**Results for crystals that contain cobalt: volume per atom and density**

In this round I calculated volume per atom and density for 9 crystals that contain cobalt using SevenNet 0.13.0 with SevenNet-l3i5, and I list the values here. Unlike the other columns, the mean atomic mass needs no calculation beyond the formula.

<table>
<tr><th>crystal</th><th>structure</th><th>mean atomic mass (u)</th><th>volume per atom (Å³)</th><th>density (g/cm³)</th></tr>
<tr><td>CoAu2Sn</td><td>P4mm</td><td>143</td><td>17.2</td><td>13.8</td></tr>
<tr><td>FeCoNiPt</td><td>Pmmm</td><td>92</td><td>12.3</td><td>12.5</td></tr>
<tr><td>MnFeCo2Ni2Pd2</td><td>Pmmm</td><td>70</td><td>12.4</td><td>9.3</td></tr>
<tr><td>CoNi3</td><td>P6_3/mmc</td><td>59</td><td>10.9</td><td>9.0</td></tr>
<tr><td>CoPt2Si6</td><td>I4/mmm</td><td>69</td><td>14.8</td><td>7.7</td></tr>
<tr><td>Co3Te4</td><td>Fd-3m</td><td>98</td><td>21.3</td><td>7.7</td></tr>
<tr><td>Co2Si</td><td>Pnma</td><td>49</td><td>10.7</td><td>7.6</td></tr>
<tr><td>Mn2CoSi</td><td>F-43m</td><td>49</td><td>11.1</td><td>7.3</td></tr>
<tr><td>Al6CoCu4Ir</td><td>P2/m</td><td>56</td><td>13.8</td><td>6.7</td></tr>
</table>

Broadly, a crystal with a higher density also has a higher mean atomic mass in these results. The trend does not hold for MnFeCo2Ni2Pd2 and Co3Te4. Although the density of MnFeCo2Ni2Pd2 is higher (9.3 g/cm³ compared with 7.7 g/cm³), its mean atomic mass of 70 u is lower than the 98 u of Co3Te4. Despite the heavier atoms of Co3Te4, its density is below that of MnFeCo2Ni2Pd2. I attribute this to the larger room each atom takes up in Co3Te4, with a volume per atom of 21.3 Å³ compared with 12.4 Å³, since density is mean atomic mass over volume per atom. Of the crystals in the table, CoAu2Sn has the highest density (13.8 g/cm³) and Al6CoCu4Ir the lowest density (6.7 g/cm³). For the 3 entries that contain silicon, I get a mean density of 7.5 g/cm³. The other crystals give a mean of 9.8 g/cm³.